This entry collects the volume per atom and density of 12 crystals that contain osmium. The values are results of PBE calculations performed with VASP. It should be understood that the mean atomic mass follows from the formula and is not a calculated result.

```
crystal               volume per atom (Å³)  density (g/cm³)  mean atomic mass (u)
Sr2Os (antifluorite)                 31.84             6.35                121.82
Os2Bi (cubic Laves)                  18.85            17.31                196.48
NaOs (P3m1)                          17.72             9.99                106.61
TiOs2 (fluorite)                     16.95            13.99                142.78
OsGe3 (Pm-3n)                        16.36            10.36                102.03
ZnOs2 (cubic Laves)                  16.06            15.37                148.61
OsMo2 (P6/mmm)                       15.41            13.73                127.38
TiOs (NiAs type)                     15.23            12.98                119.05
Al2Os (I4/mmm)                       14.08             9.60                 81.40
Os3H8 (Pm-3m)                        13.20             6.62                 52.61
OsO (P6/mmm)                         12.45            13.75                103.11
OsC6 (Fm-3m)                          9.40             6.62                 37.47
```

A tendency is apparent: the volume per atom is mostly larger in those crystals where the mean atomic mass is higher. Compare ZnOs2 and Sr2Os: the mean atomic mass is higher for ZnOs2 (148.61 u against 121.82 u), whereas the volume per atom of ZnOs2 is smaller (16.06 Å³ against 31.84 Å³). This does not follow the tendency. Of the crystals in the table, Sr2Os has the largest volume per atom, at 31.84 Å³, and OsC6 the smallest, at 9.40 Å³.